# Point defects in crystals that contain zirconium: maximum shift of a host atom, defect formation energy and outward shift of the neighbours

The table lists maximum shift of a host atom, defect formation energy and outward shift of the neighbours for 6 point defects in crystals that contain zirconium. All values were calculated with PET-OMat-S in UPET.

```
crystal    crystal structure                                                                  defect  max. shift of a host atom (Å)  defect formation energy (eV)  mean outward shift of neighbours (Å)
ZrHfTaSe6                  –             Se vacancy (next to 2 Hf and 1 Ta), sheet, cell of 26 atoms                          0.336                          2.78                                 0.300
ZrCr2N3               I4/mmm                                            Zr vacancy, cell of 23 atoms                          0.191                          3.78                                 0.065
Zr6Ga2Pt               P-62m                                     Pt-on-Ga antisite, cell of 27 atoms                          0.163                         -0.37                                -0.053
ZrMoN2                 P-6m2  Mo vacancy, −0.5% biaxial strain in the (0001) plane, cell of 35 atoms                          0.137                         -0.25                                 0.117
Zr2CS               P6_3/mmc                                             S vacancy, cell of 31 atoms                          0.029                          3.90                                 0.010
ZrHfO4                I4_1/a                                     Zr-on-Hf antisite, cell of 24 atoms                          0.016                          0.27                                 0.015
```

Compare the two ends. The S vacancy in Zr2CS shows the highest defect formation energy, 3.90 eV. The Pt-on-Ga antisite in Zr6Ga2Pt shows the lowest defect formation energy, -0.37 eV. In this table, outward shift of the neighbours and defect formation energy show no clear relation.